Comparison of crystals of space group C2/m that contain germanium by band gaps

Runs with LAK in VASP give the band gaps of 9 crystals of space group C2/m that contain germanium shown below. These calculations use structures relaxed earlier with r2SCAN. The calculations do not produce the mean atomic mass. The formula determines it.

```
crystal        mean atomic mass (u)  band gap (eV)
WSiGe                          94.9          0.000
Ge3SnTe4                      105.9          0.000
GeSnBi2Sb2Te8                 133.8          0.000
GeBiSbTe4                     130.5          0.000
Ge4Sn                          81.8          0.232
SiGe4                          63.7          0.955
Si2Ge                          42.9          0.989
Zn2GeSnO6                      41.8          2.368
Al4GeO8                        23.7          5.020
```

Sorting by band gap roughly reverses the order by mean atomic mass: the larger the band gap, the lower the mean atomic mass, on the whole. Crystals that contain tellurium (3 in the table) average 0.000 eV in band gap, against 1.594 eV for the others.